Here we have 10 point defects in crystals that contain arsenic, and for each of them the maximum shift of a host atom, maximum atomic spin moment, maximum gap near the Fermi level and defect formation energy as calculated with PBEsol. The calculations were run in VASP.

| crystal | crystal structure | defect | max. shift of a host atom (Å) | max. spin moment of an atom (μB) | max. gap near the Fermi level (eV) | defect formation energy (eV) |
|---|---|---|---|---|---|---|
| Al2Ga3AsP4 | Cm | P vacancy (site 3 of 4), cell of 29 atoms | 0.30 | 0.14 | 0.8 | 3.97 |
| Al2AsP | R3m | As vacancy, cell of 27 atoms | 0.38 | 0.11 | 1.3 | 3.82 |
| NaAs3H2O9 | P-1 | H vacancy (site 2 of 2), cell of 29 atoms | 0.09 | 0.41 | 2.7 | 3.40 |
| Al4AsP3 | R3m | As interstitial, cell of 49 atoms | 0.87 | 0.23 | 0.2 | 3.28 |
| Al4As3P | P-43m | As interstitial, cell of 65 atoms | 0.83 | 0.27 | 0.2 | 3.22 |
| In2AsP | R3m | P interstitial, cell of 29 atoms | 1.15 | 0.14 | 0.3 | 2.47 |
| MgSiAs2 | I-42d | Si-on-As antisite, cell of 32 atoms | 0.13 | 0.17 | 0.7 | 1.73 |
| K5SnAs3 | P2_1/c | As vacancy (6-fold site), cell of 35 atoms | 0.35 | 0.09 | 0.3 | 1.48 |
| Cs2SiAs2 | Ibam | As-on-Si antisite, cell of 30 atoms | 0.16 | 0.07 | 0.5 | 1.16 |
| ScAsO4 | I4_1/amd | H interstitial, cell of 37 atoms | 0.57 | 0.23 | 1.9 | 0.99 |

The maximum atomic spin moment and the defect formation energy do not appear to be connected in any evident way here. No crystal in the table exceeds the H vacancy in NaAs3H2O9 in maximum atomic spin moment, which reaches 0.41 μB there, and none falls below the As-on-Si antisite in Cs2SiAs2, at 0.07 μB.